Calculated values of densities of states near the Fermi level: crystals of space group R3m

The table lists the densities of states near the Fermi level of 11 crystals of space group R3m, calculated with LDA in GPAW. All structures used here had previously been relaxed with PBE. Unlike the other columns, the mean atomic mass is fixed by the formula and was not calculated.

| crystal | mean atomic mass (u) | DOS within 0.2 eV of the Fermi level (states/eV per atom) |
|---|---|---|
| BeGeAsP | 47 | 0.1 |
| Mn2CoCuSb2 | 79 | 0.3 |
| Li2MgGe2Pb | 65 | 0.2 |
| Ga2SbAs | 84 | 0.0 |
| AlGaSbP | 62 | 0.0 |
| AlNiIrRu | 95 | 1.2 |
| AlNiPtIr | 118 | 1.0 |
| AlNiRhIr | 95 | 1.3 |
| AlInSbAs | 85 | 0.1 |
| TaNbV3Mn | 80 | 0.5 |
| AlNiCuIr | 85 | 0.8 |

Among the 4 crystals that contain iridium, the density of states near the Fermi level averages 1.1 states/eV per atom. Among the remaining crystals it averages 0.2 states/eV per atom. There is a broad tendency for the density of states near the Fermi level and the mean atomic mass to rise together, with some exceptions. Li2MgGe2Pb does not follow this pattern: its density of states near the Fermi level is higher than that of Ga2SbAs (0.2 states/eV per atom against 0.0 states/eV per atom), yet its mean atomic mass is lower (65 u against 84 u).